### Worked example: volume per atom, phonon-limited resistivity at 300 K, density of states near the Fermi level and electron–phonon coupling constant of crystals that contain germanium

For this exercise we calculated the volume per atom, phonon-limited resistivity at 300 K, density of states near the Fermi level and electron–phonon coupling constant of 10 crystals that contain germanium with r2SCAN, using the unnamed code, and collected the results in the table.

```
crystal,structure,volume per atom (Å³),resistivity from phonons at 300 K (μΩ cm),DOS within 0.2 eV of the Fermi level (states/eV per atom),electron–phonon coupling λ
W2Si3Ge,P4mm,13.82,12,0.083,0.09
WMoSi2Ge2,Cmmm,14.23,16,0.097,0.09
Ta2Si3Ge,Amm2,14.90,10,0.265,0.29
WGe2,I4/mmm,15.06,28,0.208,0.20
W2SiGe,P-6m2,15.33,15,0.302,0.21
ScRuGe,P-62m,16.11,77,0.273,0.37
TaNb2Ge6,C222,16.12,54,0.366,0.69
LaCo2Ge2,I4/mmm,17.00,20,0.704,0.23
SrCuAuGe2,I-4m2,19.96,17,0.303,0.49
La2SiGe,Amm2,26.50,65,0.820,0.50
```

Of the crystals in the table, La2SiGe has the largest volume per atom, 26.50 Å³, and W2Si3Ge has the smallest, 13.82 Å³. In most cases, the crystal with the larger volume per atom also has the higher density of states near the Fermi level. WGe2 and Ta2Si3Ge go against this. The volume per atom is larger for WGe2 (15.06 Å³) than for Ta2Si3Ge (14.90 Å³), whereas the density of states near the Fermi level of WGe2, 0.208 states/eV per atom, is lower than that of Ta2Si3Ge, 0.265 states/eV per atom. Among the crystals that contain tungsten, 4 in number, the volume per atom averages 14.61 Å³. The other crystals average 18.43 Å³.